## Crystals of two elements and their mean nearest-neighbour distance and density

I ran 11 crystals of two elements through VASP 6.6.1 at the LDA level. The table gives their mean nearest-neighbour distance and density. The mean atomic mass column comes straight from the formula, not from the calculations.

```
crystal,mean atomic mass (u),mean nearest-neighbour distance (Å),density (g/cm³)
Ca2Si (Pnma),36.08,2.96,2.36
K2S (P6_3/mmc),36.75,3.11,2.36
SiSn (Cm),73.40,2.48,4.64
BeSe (NiAs type),43.99,2.42,5.15
NbP (P6_3/mmc),61.94,2.43,5.47
ZrSe2 (P2_1/c),83.06,2.64,6.22
YCu5 (P6/mmm),67.77,2.51,8.13
Mo2C (P-31m),67.97,2.08,9.33
YPb3 (Cu3Au type),177.63,3.37,10.94
Ag3Pd2 (P4/mmm),107.29,2.71,11.62
Pt2Si (P6_3/mmc),139.41,2.49,15.98
```

The largest mean nearest-neighbour distance in the table belongs to YPb3 (3.37 Å). The smallest belongs to Mo2C (2.08 Å). There is no clear trend between mean atomic mass and mean nearest-neighbour distance in these crystals.